For this part of the report we calculated the Fermi velocity and mean nearest-neighbour distance of 10 crystals of two elements using PBE+SOC in the unnamed code, and the results are collected in the table. Only the mean atomic mass is not a calculated result here. It follows from the formula alone.

\begin{tabular}{lrrrr}
\hline
crystal & structure & mean atomic mass (u) & mean Fermi velocity (×10⁵ m/s) & mean nearest-neighbour distance (Å) \\
\hline
YbTe & rock salt & 150 & 1.0 & 3.1324 \\
AgAu3 & Cu3Au type & 175 & 9.3 & 2.9264 \\
GaGe & I-4m2 & 71 & 10.9 & 2.6928 \\
LiAu & CsCl type & 102 & 11.1 & 2.6915 \\
TaSi2 & I4/mmm & 79 & 7.4 & 2.6870 \\
ZrSi2 & I4/mmm & 49 & 4.6 & 2.6688 \\
SiGe & I-4m2 & 50 & 13.1 & 2.5876 \\
NbC & rock salt & 52 & 8.0 & 2.2424 \\
MoN & rock salt & 55 & 5.8 & 2.1681 \\
TaN & wurtzite & 97 & 3.1 & 1.9776 \\
\hline
\end{tabular}

We looked for a link between the mean nearest-neighbour distance and the Fermi velocity, but in this table there is no clear one.